# Density of states near the Fermi level and work function for a set of films with (111) faces

Calculations with PBEsol in Quantum ESPRESSO give the density of states near the Fermi level and work function for each of the 13 films with (111) faces in the table.

```
crystal     crystal structure                    film  DOS within 0.2 eV of the Fermi level (states/eV per atom)  work function (eV)
Sc3In(111)                  –  8 Å, In at the surface                                                        1.6               3.809
Mo(111)                   bcc                   9.9 Å                                                        0.7               4.105
Al2Pt(111)       antifluorite                  17.0 Å                                                        0.4               4.215
W(111)                  Pm-3n                   5.5 Å                                                        1.1               4.420
Rh2P(111)        antifluorite                  12.7 Å                                                        0.5               4.698
Mn3Ge(111)         Cu3Au type                  10.4 Å                                                        1.3               4.736
Cu(111)                   fcc                  16.4 Å                                                        0.3               4.963
Au(111)                   bcc                   8.4 Å                                                        0.4               5.052
NiW3(111)          Cu3Au type                   8.9 Å                                                        1.1               5.110
CoSi2(111)           fluorite                  15.4 Å                                                        0.5               5.156
Ni(111)                   fcc                  18.0 Å                                                        1.7               5.218
AgPt3(111)         Cu3Au type                   9.1 Å                                                        0.9               5.433
Pt(111)                   fcc                  13.6 Å                                                        1.9               5.858
```

The highest density of states near the Fermi level belongs to Pt(111), at 1.9 states/eV per atom. The lowest density of states near the Fermi level belongs to Cu(111), at 0.3 states/eV per atom. No clear connection between the density of states near the Fermi level and the work function can be read from this table.